# Crystals that contain zirconium: formation energy, mean nearest-neighbour distance and density

The table lists formation energy, mean nearest-neighbour distance and density for 14 crystals that contain zirconium, calculated with r2SCAN in the unnamed plane-wave code. The mean atomic mass column comes from the formula, not from the calculations.

| crystal | formation energy (eV/atom) | mean atomic mass (u) | mean nearest-neighbour distance (Å) | density (g/cm³) |
|---|---|---|---|---|
| Zr2TiPb3O9 (Amm2) | -2.65 | 66.39 | 2.06 | 7.9 |
| ZrGeO4 (I-4m2) | -2.63 | 37.98 | 1.92 | 5.1 |
| ZrTiGe2O8 (Immm) | -2.60 | 34.36 | 1.92 | 5.4 |
| ZrSiGe2O6 (Pmm2) | -2.15 | 36.06 | 1.85 | 4.8 |
| Zr2Hf2NbN5 (R3m) | -1.76 | 70.24 | 2.25 | 10.0 |
| Zr2HfS6 (P-3m1) | -1.50 | 61.48 | 2.69 | 5.0 |
| ZrTiMoN3 (Imm2) | -1.37 | 46.18 | 2.14 | 7.3 |
| ZrTi6MoS16 (Immm) | -1.32 | 41.14 | 2.38 | 3.4 |
| ZrHf2AlN (Cmc2_1) | -1.07 | 97.84 | 2.37 | 9.6 |
| Zr3HfSi3Ge (Pm) | -0.92 | 76.13 | 2.62 | 7.1 |
| Zr3C (R-3c) | -0.49 | 71.42 | 2.31 | 6.2 |
| ZrHf2SiC4 (P3m1) | -0.34 | 65.54 | 2.05 | 7.4 |
| ScZrAg3Hg3 (Pm) | -0.17 | 132.69 | 2.91 | 11.1 |
| ScZr3 (Cu3Au type) | 0.04 | 79.66 | 3.21 | 5.6 |

Mean nearest-neighbour distance spans from 1.85 Å for ZrSiGe2O6 to 3.21 Å for ScZr3. On the whole, mean atomic mass follows mean nearest-neighbour distance: the larger the mean nearest-neighbour distance, the higher the mean atomic mass, with exceptions.

One exception: the mean nearest-neighbour distance of Zr2HfS6 is larger than that of Zr3C, 2.69 Å against 2.31 Å, yet its mean atomic mass, 61.48 u, is lower than 71.42 u. For ZrTi6MoS16 and ZrHf2AlN, mean nearest-neighbour distance nearly matches (2.38 Å vs 2.37 Å), but mean atomic mass does not (41.14 u vs 97.84 u).